For 14 crystals that contain aluminium, the formation energy, density of states near the Fermi level and density were calculated with PBE using SIESTA 5.4.2. The results are given in the table below.

\begin{tabular}{lrrrr}
\hline
crystal & structure & formation energy (eV/atom) & DOS within 0.2 eV of the Fermi level (states/eV per atom) & density (g/cm³) \\
\hline
VAl3 & I4/mmm & -0.31 & 0.2 & 3.718 \\
Al3CoRh & P3m1 & -0.61 & 0.7 & 5.459 \\
AlGa & R-3m & 0.04 & 0.4 & 4.606 \\
Al4CoNi3 & Pm & -0.51 & 0.4 & 5.775 \\
AlCuAgRh & F-43m & -0.23 & 0.5 & 8.530 \\
SrAl2Si2 & P-3m1 & -0.34 & 0.1 & 2.876 \\
Ta5Al2C3 & R-3m & -0.61 & 0.2 & 11.914 \\
Al4Ni3Ag & Cmmm & -0.47 & 0.3 & 6.136 \\
AlAgPtRu2 & I4mm & -0.02 & 1.2 & 11.786 \\
Al2CuPt & P-3m1 & -0.40 & 0.4 & 7.796 \\
Al2Tl & CdI2 type & 0.28 & 0.4 & 6.442 \\
HfAl3 & I4/mmm & -0.40 & 0.3 & 6.267 \\
TiTaAl8 & P2/m & -0.07 & 0.5 & 4.398 \\
Al5Cu4Pt & C2/m & -0.38 & 0.2 & 6.619 \\
\hline
\end{tabular}

The density of states near the Fermi level and the density did not show any consistent trend with respect to each other in this set. Averaged over the 3 crystals that contain silver, the density was 8.817 g/cm³, whereas the average over the rest was 5.988 g/cm³. Of the crystals in the table, Ta5Al2C3 had the highest density (11.914 g/cm³) and SrAl2Si2 the lowest density (2.876 g/cm³).